Crystals that contain oxygen: formation energies

The following table gives the formation energies for 6 crystals that contain oxygen. The values are results of PBE calculations run in the unnamed plane-wave code. Unlike the other columns, the mean atomic mass is derived from the formula alone and not from the calculations.

| crystal | formation energy (eV/atom) | mean atomic mass (u) |
|---|---|---|
| CaO (CsCl type) | -2.46 | 28.0 |
| ZrO2 (cotunnite) | -3.30 | 41.1 |
| SbO2 (C2/c) | -1.31 | 51.3 |
| HfO2 (cotunnite) | -3.32 | 70.2 |
| BaO (CsCl type) | -2.20 | 76.7 |
| BaO (zinc blende) | -2.48 | 76.7 |

Of all crystals listed, SbO2 shows the highest formation energy (-1.31 eV/atom). At the other end of the range stands HfO2, with -3.32 eV/atom. For the crystals considered here, the mean atomic mass and the formation energy vary largely independently of each other.